Below are distance to the site's neighbours and substitution energy for 14 phosphorus-doped crystals. They come from calculations with PBEsol, carried out in VASP 6.6.1.

```
crystal,crystal structure,defect,mean distance to neighbours (Å),substitution energy (eV)
BN,wurtzite,"P-doped, cell of 48 atoms",1.788,6.7
Re2MoO9,Cmmm,"P-doped, cell of 24 atoms",2.141,7.0
Si2N2O,Cmc2_1,"P-doped, cell of 30 atoms",2.188,6.6
Zn3CdO4,P3m1,"P-doped, cell of 32 atoms",2.242,4.5
WMo3N4,P-3m1,"P-doped, cell of 32 atoms",2.297,2.0
Ta4N5,I4/m,"P-doped, cell of 36 atoms",2.306,3.5
WMoO6,P4cc,"P-doped, cell of 32 atoms",2.328,5.7
Mg7ZnO8,P2/m,"P-doped, cell of 32 atoms",2.329,9.3
FeNiAs4,R-3m,"P-doped, cell of 24 atoms",2.391,0.0
ZnHgTeSe,R3m,"P-doped, cell of 28 atoms",2.407,0.5
BaZn2As2,I4/mmm,"P-doped, cell of 25 atoms",2.465,0.0
Hg4Te3S,P-43m,"P-doped, cell of 32 atoms",2.469,0.8
In2CdSe4,P-42m,"P-doped, cell of 28 atoms",2.521,2.0
YAs,rock salt,"P-doped, cell of 32 atoms",2.838,-0.1
```

Of all entries, P-doped YAs shows the largest distance to the site's neighbours (2.838 Å) and P-doped BN the smallest (1.788 Å). Broadly, a larger distance to the site's neighbours comes with a lower substitution energy in this table, although the pattern is not strict.

P-doped Mg7ZnO8 and P-doped Zn3CdO4 go against this tendency. P-doped Mg7ZnO8 has the larger distance to the site's neighbours (2.329 Å against 2.242 Å), yet its substitution energy is higher (9.3 eV against 4.5 eV). P-doped Ta4N5 and P-doped Mg7ZnO8 are almost equal in distance to the site's neighbours, at 2.306 Å and 2.329 Å, but clearly apart in substitution energy, at 3.5 eV and 9.3 eV. The energies listed are for neutral defects, where atoms are exchanged with the pure elements.